For 7 crystals that contain manganese, the formation energy, volume per atom and maximum atomic spin moment given below were obtained from PBE calculations carried out in VASP 6.6.1.

| crystal | formation energy (eV/atom) | volume per atom (Å³) | max. spin moment of an atom (μB) |
|---|---|---|---|
| Mn3Ag2Ge3 (Pn-3m) | 0.281 | 16.03 | 3.5 |
| MnCdO2 (R3m) | −1.152 | 15.12 | 4.3 |
| Mn2Pd3Si2 (Pbam) | −0.344 | 14.84 | 3.7 |
| Hf6Mn16Ge7 (Fm-3m) | −0.282 | 14.20 | 2.4 |
| Lu2Mn12P7 (Pm) | −0.725 | 12.59 | 2.5 |
| VMn4Si2 (P4_2nm) | −0.246 | 12.01 | 1.3 |
| ScMn2BiO6 (R3) | −1.979 | 11.88 | 4.0 |

With 4.3 μB, MnCdO2 has the largest maximum atomic spin moment of all entries, whereas the maximum atomic spin moment of VMn4Si2, 1.3 μB, is the smallest. Formation energy and maximum atomic spin moment are negatively correlated in this set: crystals whose formation energy is higher mostly have a smaller maximum atomic spin moment. One exception concerns Mn3Ag2Ge3 and Hf6Mn16Ge7. The formation energy is higher for Mn3Ag2Ge3 (0.281 eV/atom) than for Hf6Mn16Ge7 (−0.282 eV/atom), whereas the maximum atomic spin moment is larger for Mn3Ag2Ge3 (3.5 μB) than for Hf6Mn16Ge7 (2.4 μB).